Table of density and volume per atom for crystals of space group Cmcm

The table below lists the density and volume per atom I have calculated so far for 8 crystals of space group Cmcm, using PBE in VASP. Mean atomic masses follow from the formulas alone. They are not output of the calculations.

| crystal | mean atomic mass (u) | density (g/cm³) | volume per atom (Å³) |
|---|---|---|---|
| VSi2 | 35.7 | 4.50 | 13.17 |
| Ti2BN | 30.1 | 4.91 | 10.19 |
| ZrC | 51.6 | 6.27 | 13.68 |
| MgC | 18.2 | 2.92 | 10.32 |
| Zr3W | 114.4 | 9.12 | 20.83 |
| WF | 101.4 | 12.95 | 13.01 |
| Ba | 137.3 | 3.51 | 64.89 |
| TbO | 87.5 | 8.21 | 17.69 |

I find the largest volume per atom for Ba, at 64.89 Å³, and the smallest volume per atom for Ti2BN, at 10.19 Å³. On the whole, a larger volume per atom is mostly found in the crystals whose mean atomic mass is higher. The trend does not hold for WF and ZrC. Although the mean atomic mass of WF is higher (101.4 u compared with 51.6 u), its volume per atom of 13.01 Å³ is smaller than the 13.68 Å³ of ZrC.